## Calculated volume per atom and density of crystals of three elements

For 13 crystals of three elements we compute the volume per atom and density with PBEsol in VASP. The table gives the values. We compute the mean atomic mass from the formula rather than from the simulations.

| crystal | structure | mean atomic mass (u) | volume per atom (Å³) | density (g/cm³) |
|---|---|---|---|---|
| LiVH4 | I4_1md | 10.32 | 7.864 | 2.179 |
| CaFeF4 | I4/mcm | 28.65 | 12.604 | 3.775 |
| ZnSi2O5 | Cmcm | 25.19 | 9.591 | 4.362 |
| BaMo6S8 | R-3 | 64.63 | 18.923 | 5.672 |
| TaNbO5 | Amm2 | 50.55 | 13.775 | 6.094 |
| LiLa3In4 | I4mm | 110.37 | 27.931 | 6.561 |
| Al2Co2Ag | R-3m | 55.94 | 13.299 | 6.985 |
| MnCrAs2 | Pmc2_1 | 64.19 | 13.804 | 7.722 |
| Nb2VN3 | C2/m | 46.46 | 9.775 | 7.893 |
| Nb2CN | P4/nmm | 52.96 | 10.755 | 8.177 |
| CoMoGe | P-62m | 75.84 | 13.134 | 9.588 |
| Fe7CoPt8 | Cmmm | 125.66 | 13.347 | 15.633 |
| Ta3WC2 | P-3m1 | 125.12 | 13.284 | 15.639 |

In most cases a higher mean atomic mass comes with a larger volume per atom. A comparison of CoMoGe and TaNbO5 runs against this tendency. CoMoGe has the higher mean atomic mass of the two (75.84 u against 50.55 u), while its volume per atom (13.134 Å³) is smaller than that of TaNbO5 (13.775 Å³). The largest value of the volume per atom belongs to LiLa3In4 (27.931 Å³) and the smallest to LiVH4 (7.864 Å³).